Crystals of space group Fm-3m that contain oxygen: band gaps

For 10 crystals of space group Fm-3m that contain oxygen, the band gaps given here were computed at the PBE level using SIESTA 5.4.2. All calculations start from structures relaxed with PBEsol. Unlike the other columns, the mean atomic mass is obtained from the formula rather than from the calculations.

\begin{tabular}{lrr}
\hline
crystal & band gap (eV) & mean atomic mass (u) \\
\hline
Ba2LaNbO6 & 3.071 & 60.25 \\
Sr2ZrTiO6 & 2.436 & 41.03 \\
BaTi2SnO6 & 1.452 & 44.78 \\
SrTi2SnO6 & 1.446 & 39.81 \\
CaTi2SnO6 & 1.408 & 35.05 \\
La2AlBiO6 & 0.959 & 60.98 \\
Sr2TiNbO6 & 0.000 & 41.20 \\
Sr2CuWO6 & 0.000 & 51.86 \\
Cd2MoSiO6 & 0.000 & 44.48 \\
Sr2FeSO6 & 0.000 & 35.91 \\
\hline
\end{tabular}

The band gap rises monotonically along CaTi2SnO6 1.408 eV, SrTi2SnO6 1.446 eV, BaTi2SnO6 1.452 eV, in which only one element changes down the group. Within this table, knowing the mean atomic mass of a crystal gives little indication of its band gap. Sr2ZrTiO6 and Sr2TiNbO6 have nearly the same mean atomic mass (41.03 u and 41.20 u) but clearly different band gaps (2.436 eV and 0.000 eV).

Band gaps calculated with PBE are usually smaller than measured ones.